# The maximum shift of a host atom, outward shift of the neighbours and defect formation energy of point defects in crystals that contain tantalum

This table gives the maximum shift of a host atom, outward shift of the neighbours and defect formation energy of 16 point defects in crystals that contain tantalum. The figures were calculated, using PBEsol within GPAW.

\begin{tabular}{lrrrrr}
\hline
crystal & crystal structure & defect & max. shift of a host atom (Å) & mean outward shift of neighbours (Å) & defect formation energy (eV) \\
\hline
TaNbTe8 & P422 & Nb vacancy, cell of 39 atoms & 0.34 & -0.153 & 2.3 \\
Ta5Ge3 & I4/mcm & Ta vacancy (11-fold site), cell of 31 atoms & 0.33 & -0.052 & 2.4 \\
TaSi4C5 & P3m1 & Ta vacancy, cell of 39 atoms & 0.29 & 0.077 & 3.6 \\
TaNbO5 & Immm & O vacancy (next to 2 Nb), cell of 27 atoms & 0.29 & 0.288 & 5.9 \\
Ta6GeSn & Pm-3 & Ta vacancy, cell of 31 atoms & 0.22 & 0.010 & 2.1 \\
TaS2 & – & S-on-Ta antisite, sheet, cell of 36 atoms & 0.20 & -0.167 & 5.9 \\
Ta2Si & I4/mcm & Ta vacancy, cell of 23 atoms & 0.18 & -0.021 & 3.2 \\
Ta2NbC3 & P-3m1 & Nb vacancy, cell of 23 atoms & 0.10 & 0.026 & 4.8 \\
TaNb3C4 & P-6m2 & Nb vacancy (site 1 of 2), cell of 31 atoms & 0.10 & 0.047 & 5.2 \\
Li2TaNbS6 & R3 & Li vacancy (site 1 of 2), cell of 29 atoms & 0.10 & -0.019 & 3.1 \\
TaWSi4 & Cmmm & W vacancy, cell of 35 atoms & 0.08 & -0.059 & 4.5 \\
TaNb3P4 & Cm & Nb vacancy (site 1 of 3), cell of 23 atoms & 0.08 & -0.044 & 4.9 \\
ZrTaC2 & R-3m & Zr vacancy, cell of 27 atoms & 0.08 & 0.054 & 6.7 \\
TaNbAsP & Cm & P-on-As antisite (next to 2 Nb and 4 Ta), cell of 24 atoms & 0.05 & -0.044 & -0.8 \\
Ta2Nb4AsP5 & Cm & As-on-P antisite (site 2 of 5), cell of 36 atoms & 0.05 & 0.044 & 0.8 \\
TaNb2N3 & R32 & Ta-on-Nb antisite, −1\% biaxial strain in the (0001) plane, cell of 24 atoms & 0.01 & -0.007 & 0.1 \\
\hline
\end{tabular}

In this table there is no clear relation between the outward shift of the neighbours and the defect formation energy. Averaged over the 4 crystals that contain carbon, the defect formation energy is 5.1 eV. For the remaining crystals it is 2.9 eV. The energies below are for neutral defects, where atoms are exchanged with the pure elements.